### Table of densities of states near the Fermi level for crystals that contain titanium

Calculations with PBE in FLEUR MaX-R8.1 give the densities of states near the Fermi level of the 15 crystals that contain titanium listed below. Before these calculations, all structures were relaxed with a different method, PBEsol. Mean atomic masses are given by the formula of each crystal and are not results of the calculations.

| crystal | DOS within 0.2 eV of the Fermi level (states/eV per atom) | mean atomic mass (u) |
|---|---|---|
| Ti3W5 (R32) | 1.09 | 132.9 |
| TiAu (WC type) | 1.06 | 122.4 |
| Ti2W (I4/mmm) | 1.70 | 93.2 |
| TiAgRhRu (F-43m) | 1.30 | 89.9 |
| TiNiCuW (F-43m) | 1.38 | 88.5 |
| TiAl2Ru3 (P-3m1) | 0.59 | 67.5 |
| HfTi3Si2Ge2 (Pm) | 0.29 | 65.4 |
| TiVMnCu (P4mm) | 1.07 | 54.3 |
| TiPdSi2 (P2_1/m) | 0.33 | 52.6 |
| La2TiFeO6 (Fm-3m) | 0.26 | 47.8 |
| ZrTiMoN3 (P3m1) | 0.51 | 46.2 |
| ZrTiNbN3 (P3m1) | 0.40 | 45.7 |
| Ti2O (CdI2 type) | 0.36 | 37.2 |
| Ti2N (I4_1/amd) | 0.42 | 36.6 |
| TiH2 (I4/mmm) | 0.38 | 16.6 |

Crystals with a higher density of states near the Fermi level mostly have a higher mean atomic mass as well. Ti2N and HfTi3Si2Ge2 go against the tendency. With 0.42 states/eV per atom against 0.29 states/eV per atom, the density of states near the Fermi level of Ti2N is higher, while its mean atomic mass, 36.6 u, is lower than that of HfTi3Si2Ge2, 65.4 u. The 3 crystals that contain tungsten have a mean density of states near the Fermi level of 1.39 states/eV per atom, the others one of 0.58 states/eV per atom. For TiAu and TiVMnCu, the densities of states near the Fermi level almost match at 1.06 states/eV per atom and 1.07 states/eV per atom, yet the mean atomic masses are clearly apart, 122.4 u against 54.3 u.